Electron affinity, band gap and ionisation energy for a set of films with (10-10) faces

Calculated values of the electron affinity, band gap and ionisation energy follow for 11 films with (10-10) faces. The method is PBE+D3(BJ), and the program is VASP. The crystal structures had been relaxed with PBEsol beforehand.

| crystal | crystal structure | film | electron affinity (eV) | band gap (eV) | ionisation energy (eV) |
|---|---|---|---|---|---|
| SiC(10-10) | P6_3mc | 5.3 Å, H-capped | 1.946 | 3.2 | 5.107 |
| CaMgO2(10-10) | R-3m | 5.5 Å | 2.295 | 2.2 | 4.449 |
| AlN(10-10) | wurtzite | 10.8 Å | 2.961 | 2.7 | 5.645 |
| ZnTe(10-10) | wurtzite | 14.8 Å | 3.471 | 1.6 | 5.095 |
| CdPbS2(10-10) | R-3m | 3.5 Å | 3.660 | 0.6 | 4.296 |
| ZnSe(10-10) | wurtzite | 13.8 Å | 3.926 | 1.7 | 5.608 |
| AlP(10-10) | wurtzite | 13.4 Å | 3.948 | 1.7 | 5.685 |
| CdTe(10-10) | P3_121 | 17.0 Å | 4.004 | 0.6 | 4.593 |
| GaAs(10-10) | wurtzite | 13.9 Å | 4.015 | 0.8 | 4.841 |
| Mg2ZnO3(10-10) | P-3m1 | 5.2 Å | 4.227 | 1.3 | 5.522 |
| AlInO3(10-10) | P6_3/mmc | 8.5 Å | 4.291 | 1.4 | 5.721 |

Crystals with a larger electron affinity mostly have a smaller band gap. AlInO3(10-10) and CdPbS2(10-10) run against this tendency. AlInO3(10-10) has the larger electron affinity, 4.291 eV against 3.660 eV, but its band gap, 1.4 eV, is larger than the 0.6 eV of CdPbS2(10-10). Another counterexample: the electron affinity is larger for Mg2ZnO3(10-10) (4.227 eV) than for CdTe(10-10) (4.004 eV), whereas the band gap is larger for Mg2ZnO3(10-10) (1.3 eV) than for CdTe(10-10) (0.6 eV). AlP(10-10) and CdTe(10-10) have nearly the same electron affinity (3.948 eV and 4.004 eV) but clearly different values of band gap (1.7 eV and 0.6 eV).